# Table of change in volume per atom, distance to the site's neighbours and maximum gap near the Fermi level for point defects in crystals that contain germanium

The table below covers 9 point defects in crystals that contain germanium. Its columns give the change in volume per atom, distance to the site's neighbours and maximum gap near the Fermi level. None of these values was measured. They come from r2SCAN calculations in GPAW.

```
crystal	crystal structure	defect	change in volume (%)	mean distance to neighbours (Å)	max. gap near the Fermi level (eV)
Si2GeSnO8	Cmm2	12.5% H	4.835	2.047	1.9
SiGe	zinc blende	12.5% In	3.632	2.539	0.3
AlGeP	P3m1	Pb-doped, cell of 24 atoms	2.636	2.604	0.5
Si3Ge5	P3m1	3.33% Sb	1.162	2.607	0.3
Si5Ge3	Cm	Ga-doped, cell of 32 atoms	0.439	2.417	0.3
SiGe3	C2/m	4.17% Al	0.275	2.451	0.5
SiGe2	Pm	As-doped, cell of 24 atoms	0.192	2.467	0.5
Si3Ge	P3m1	25% As	-0.048	2.438	0.3
Si4Ge3	Cm	12.5% P	-0.736	2.379	0.5
```

Si2GeSnO8 with 12.5% H has the largest change in volume per atom in the table, at 4.835 %. Si4Ge3 with 12.5% P has the smallest change in volume per atom, at −0.736 %. The change in volume per atom and the distance to the site's neighbours do not follow each other in any clear way in this set.